We calculated the electron affinity, ionisation energy and minimum direct gap of 8 films that contain zinc with vdW-DF-cx in SIESTA 5.4.2. The results are collected in the table below. The structures used here are not relaxed with the same method. They were relaxed earlier with PBEsol.

| crystal | crystal structure | film | electron affinity (eV) | ionisation energy (eV) | minimum direct gap (eV) |
|---|---|---|---|---|---|
| ZnGeN2(010) | Pna2_1 | 16.0 Å | 4.169 | 5.92 | 1.8 |
| Zn3Hg2SeS4(010) | Imm2 | 7.9 Å | 4.165 | 5.38 | 1.2 |
| MgZnSe2(10-10) | P6_3mc | 10.6 Å | 4.565 | 6.19 | 1.6 |
| Zn4CdSe5(100) | I-4m2 | 6.1 Å | 3.527 | 5.52 | 2.0 |
| MgZnO2(010) | C2/m | 7.5 Å | 3.489 | 4.44 | 1.0 |
| MgZn3O4(010) | Cm | 4.9 Å | 3.716 | 5.80 | 2.1 |
| NaZnAs(100) | P4/nmm | 4.1 Å | 2.458 | 3.15 | 0.7 |
| MgZn2CdS4(11-20) | R3m | 3.9 Å | 3.005 | 6.12 | 3.1 |

The minimum direct gap and the ionisation energy tend to rise together: a larger minimum direct gap usually goes with a higher ionisation energy. Compare MgZn3O4(010) and MgZnSe2(10-10). MgZn3O4(010) has the larger minimum direct gap, 2.1 eV against 1.6 eV. Its ionisation energy, however, is lower: 5.80 eV against 6.19 eV. Of all crystals in the table, MgZn2CdS4(11-20) has the largest minimum direct gap and NaZnAs(100) the smallest.